Films with (010) faces: calculated electron affinity, ionisation energy, minimum direct gap and mean nearest-neighbour distance

For 13 films with (010) faces, the electron affinity, ionisation energy, minimum direct gap and mean nearest-neighbour distance given in the table were obtained from WC calculations performed with SIESTA 5.4.2.

```
crystal            crystal structure                    film  electron affinity (eV)  ionisation energy (eV)  minimum direct gap (eV)  mean nearest-neighbour distance (Å)
Al3As2P(010)                    Imm2                  11.9 Å                     4.3                     5.3                      1.5                                 2.40
LaBO3(010)                         –   8 Å, O at the surface                     2.4                     6.2                      3.8                                 1.58
PbCO3(010)                      Pnma                  10.3 Å                     3.3                     6.5                      3.2                                 1.55
SnSiO4(010)                     Cmmm                   9.7 Å                     6.1                     7.1                      1.1                                 1.86
La3B3S2O7(010)                     –   8 Å, S at the surface                     3.0                     5.1                      2.0                                 1.64
KNa2Cl3(010)                    Immm                  14.8 Å                     1.0                     6.2                      5.1                                 2.85
ZnCu2GeSe2S2(010)             Pmn2_1                  13.2 Å                     4.4                     5.1                      0.7                                 2.29
YScO3(010)                    P2_1/m                   3.7 Å                     1.3                     5.0                      3.9                                 2.05
LiAg2Br3(010)                   Cmmm                   8.4 Å                     3.9                     5.0                      2.8                                 2.77
La3B3Se2O7(010)                    –  8 Å, Se at the surface                     3.3                     5.0                      1.7                                 1.66
Sn2Sb2Se5(010)                    Cm                  11.8 Å                     4.0                     4.6                      0.7                                 2.71
Ta3N5(010)                      Cmcm                  10.2 Å                     4.7                     6.0                      1.3                                 1.95
Cd4PbS5(010)                    C2/m                   3.9 Å                     3.5                     5.4                      1.9                                 2.50
```

For the 3 crystals that contain selenium, the mean minimum direct gap amounts to 1.0 eV, whereas the other crystals have a mean of 2.7 eV. The electron affinity tends to decrease as the minimum direct gap increases, so that crystals whose minimum direct gap is larger mostly show a smaller electron affinity. This trend does not hold for every pair, however. Of LiAg2Br3(010) and La3B3Se2O7(010), LiAg2Br3(010) has the larger minimum direct gap (2.8 eV against 1.7 eV), yet its electron affinity (3.9 eV) is larger than that of La3B3Se2O7(010) (3.3 eV). An additional exception appears for Ta3N5(010) and Sn2Sb2Se5(010), where the larger minimum direct gap belongs to Ta3N5(010) (1.3 eV, as opposed to 0.7 eV) even though the electron affinity of Ta3N5(010) is larger (4.7 eV compared with 4.0 eV).